Calculated mean nearest-neighbour distance, band gap and ionisation energy of films that contain oxygen

For 7 films that contain oxygen we calculated the mean nearest-neighbour distance, band gap and ionisation energy with r2SCAN+D3(BJ), using the unnamed plane-wave code, and collected the results in the table below.

\begin{tabular}{lrrrrr}
\hline
crystal & crystal structure & film & mean nearest-neighbour distance (Å) & band gap (eV) & ionisation energy (eV) \\
\hline
ZrO2(101) & P4\_2/nmc & 14.7 Å & 2.07 & 4.2 & 7.07 \\
HfO2(001) & P2\_1/c & 10.5 Å & 1.99 & 4.7 & 7.49 \\
ZrHfO4(100) & Pmmn & 3.6 Å & 1.98 & 4.2 & 6.41 \\
ScInCu2O4(11-20) & P-3m1 & 8.1 Å & 1.88 & 0.7 & 4.31 \\
ScGaCu2O4(11-20) & P-3m1 & 6.2 Å & 1.85 & 1.4 & 4.47 \\
AlCuO2(10-10) & P6\_3/mmc & 12.3 Å & 1.85 & 1.8 & 4.81 \\
SiO2(001) & rutile & 6.7 Å & 1.70 & 3.3 & 7.15 \\
\hline
\end{tabular}

Of the crystals listed, HfO2(001) has the highest ionisation energy (7.49 eV) and ScInCu2O4(11-20) the lowest (4.31 eV). As a rule, the band gap is larger where the ionisation energy is higher. This is a tendency, not a strict law. SiO2(001) and ZrHfO4(100) go against this tendency. SiO2(001) has the higher ionisation energy of the two (7.15 eV against 6.41 eV), yet its band gap (3.3 eV) is smaller than that of ZrHfO4(100) (4.2 eV). The mean ionisation energy is 4.53 eV among the 3 crystals that contain copper and 7.03 eV among the others.